## Point defects in crystals that contain gallium: maximum atomic spin moment, distance to the site's neighbours and change in volume per atom

Using the unnamed code with r2SCAN, the maximum atomic spin moment, distance to the site's neighbours and change in volume per atom were calculated for 9 point defects in crystals that contain gallium, and the results are collected below.

| crystal | crystal structure | defect | max. spin moment of an atom (μB) | mean distance to neighbours (Å) | change in volume (%) |
|---|---|---|---|---|---|
| Ga2Te5 | I4/m | Pb-doped, cell of 56 atoms | 0.12 | 3.00 | 1.2 |
| GaSb | zinc blende | 6.25% Ta | 1.21 | 2.73 | 1.0 |
| GaFe3 | Cu3Au type | Sn-doped, cell of 32 atoms | 2.60 | 2.65 | 1.9 |
| EuAl2GaAs | P3m1 | Fe-doped, cell of 30 atoms | 6.81 | 2.65 | -0.7 |
| GaP | zinc blende | Zr-doped, cell of 32 atoms | 0.42 | 2.52 | 2.0 |
| MnGaCo2 | Heusler | Ge-doped, cell of 32 atoms | 3.09 | 2.44 | 0.0 |
| Al6GaP7 | Cm | Ti-doped, cell of 42 atoms | 0.73 | 2.44 | 0.6 |
| AlGaPN | Pmn2_1 | 12.5% Mn | 3.42 | 2.00 | -0.7 |
| GaN | zinc blende | Ni-doped, cell of 32 atoms | 1.75 | 1.94 | -0.2 |

Separating the table into the 3 crystals that contain aluminium and the rest gives mean values of change in volume per atom of -0.3 % and 1.0 %, respectively. As a rule, though not without exception, the crystals with a larger change in volume per atom show a smaller maximum atomic spin moment. The tendency does not hold for Sn-doped GaFe3 compared with Ti-doped Al6GaP7. Although the change in volume per atom of Sn-doped GaFe3 is larger, 1.9 % as opposed to 0.6 %, its maximum atomic spin moment of 2.60 μB is larger than the 0.73 μB of Ti-doped Al6GaP7.